## Crystals that contain carbon and their calculated density and mean nearest-neighbour distance

We take 11 crystals that contain carbon and compare their density and mean nearest-neighbour distance, calculated with rev-vdW-DF2 using VASP. The formula alone gives the mean atomic mass. It does not depend on the calculations.

```
crystal	mean atomic mass (u)	density (g/cm³)	mean nearest-neighbour distance (Å)
MgCN2 (R-3m)	16.08	2.5	1.47
FeC2N2O2 (C2/m)	19.98	2.7	1.31
Si4GeSn2C5 (P3m1)	40.20	4.8	2.00
Si7Ge4SnC4 (P3m1)	40.87	4.4	2.18
SrSnCO (P3m1)	58.59	5.1	2.21
GeSn2C2 (Imm2)	66.81	6.3	2.12
Mo3Ge2Sn3C4 (P3m1)	69.77	6.9	2.20
LuZnTlC2 (P-4m2)	93.75	8.6	2.36
Ge2Te5SeC (P3m1)	97.14	6.4	2.77
WC (rock salt)	97.93	15.6	2.19
HfSnPbC (R3m)	129.10	9.2	2.35
```

Sort by mean atomic mass and the mean nearest-neighbour distance mostly climbs along, though a few crystals step out of line. The trend fails for WC and SrSnCO. WC leads in mean atomic mass, 97.93 u to 58.59 u, and yet its mean nearest-neighbour distance of 2.19 Å is smaller than the 2.21 Å of SrSnCO.

HfSnPbC and Ge2Te5SeC break the trend too: HfSnPbC has the higher mean atomic mass, 129.10 u against 97.14 u, yet its mean nearest-neighbour distance is smaller, 2.35 Å against 2.77 Å. Ge2Te5SeC has the largest mean nearest-neighbour distance in the table, 2.77 Å, while FeC2N2O2 has the smallest, 1.31 Å.